**Crystals that contain scandium, band gap, mean nearest-neighbour distance and density**

The table below lists 18 crystals that contain scandium with their band gap, mean nearest-neighbour distance and density. All values were calculated with PBEsol in the unnamed plane-wave code.

```
crystal       structure  band gap (eV)  mean nearest-neighbour distance (Å)  density (g/cm³)
ScZnAu6            Cmmm            0.0                               2.8644           15.826
ScGa2       cubic Laves            0.0                               2.7686            6.034
ScHfN2           P4/nmm            0.0                               2.2028            9.285
ScZn              Fd-3m            0.0                               2.8560            5.108
ScPt3        Cu3Au type            0.0                               2.7949           16.947
YScN2              Pmmn            0.0                               2.2835            5.272
ScBi          rock salt            0.0                               2.9701            8.047
ScN            P6_3/mmc            0.3                               2.1313            3.726
Sc2AlN3          P2_1/m            0.3                               2.1339            4.297
Sc2InN3            C2/c            1.3                               2.2188            5.873
ScCrO3              R3c            1.5                               1.9748            4.682
Sc3AlIn2N6         P31m            1.6                               2.0170            4.788
ScAlB2N4             Pm            2.1                               1.6753            3.547
ScAlIn2O6         P-6m2            2.2                               2.0011            5.574
ScTaPb2O6        P2_1/c            2.5                               2.1155            9.273
ScSbO4              I-4            3.7                               1.8816            2.414
Li2ScGaO4          C2/m            3.8                               2.0405            4.228
YScAl2O6          P-3m1            3.9                               1.9203            4.292
```

- ScPt3 has the highest density of all entries (16.947 g/cm³), while ScSbO4 has the lowest (2.414 g/cm³).
- Crystals with a larger mean nearest-neighbour distance mostly have a higher density as well.
- An exception: ScZn has a mean nearest-neighbour distance of 2.8560 Å and ScTaPb2O6 one of 2.1155 Å, so the mean nearest-neighbour distance of ScZn is larger. Even so, the density of ScZn (5.108 g/cm³) is lower than that of ScTaPb2O6 (9.273 g/cm³).
- ScGa2 has a mean nearest-neighbour distance of 2.7686 Å and ScPt3 one of 2.7949 Å, nearly the same. The density, however, comes out as 6.034 g/cm³ for ScGa2 and 16.947 g/cm³ for ScPt3.

Band gaps calculated with PBEsol are usually smaller than measured ones.